Crystals that contain silicon compared by effective hole mass, density, volume per atom and effective electron mass

Listed here are 18 crystals that contain silicon with their effective hole mass, density, volume per atom and effective electron mass, all calculated at the GFN1-xTB level using tblite.

```
crystal       structure  hole mass (mₑ)  density (g/cm³)  volume per atom (Å³)  electron mass (mₑ)
SiGe        zinc blende           0.209             3.61                 23.14                0.30
Si9Ge5              R3m           0.218             3.21                 22.75                0.33
Si7Ge3               Cm           0.231             3.04                 22.64                0.33
Si10GeSn             Cm           0.253             2.86                 22.83                0.34
SiGe4SnC6            Cm           0.558             5.73                 12.30                0.41
Si5SnN8           F-43m           0.729             4.67                  9.44                0.42
Si2SnN4            Imma           0.807             5.67                  9.66                0.22
Si3N4             Fd-3m           0.897             3.69                  9.02                1.05
Si5GeC6            P31m           0.997             3.44                 11.47                0.51
Si7GeC8            P3m1           1.043             3.32                 11.41                0.60
TiSi4C5           I-4m2           1.096             3.24                 11.30                5.54
Si7SnC8              Cm           1.154             3.71                 11.50                0.60
TiSi3C4             R3m           1.185             3.31                 11.28                2.20
ZrSi8SnC10          R3m           1.214             3.84                 12.00                4.25
Si8GeSnC10          R3m           1.283             3.85                 11.56                0.83
Si3GePbC5           R3m           1.442             5.63                 12.51                0.43
Si4PbC5            P3m1           1.532             5.12                 12.32                0.85
Si4GePbN8           R3m           2.939             5.98                  9.99                0.52
```

Of these crystals, Si4GePbN8 has the largest effective hole mass, at 2.939 mₑ, whilst SiGe has the smallest effective hole mass, at 0.209 mₑ. Crystals with a larger effective hole mass tend to have a larger effective electron mass as well. Compare Si3GePbC5 and Si3N4: 1.442 mₑ against 0.897 mₑ for the effective hole mass, but 0.43 mₑ against 1.05 mₑ for the effective electron mass, so the effective electron mass of Si3GePbC5 is smaller despite its larger effective hole mass. The mean effective hole mass is 1.971 mₑ for the 3 crystals that contain lead and 0.792 mₑ for the others.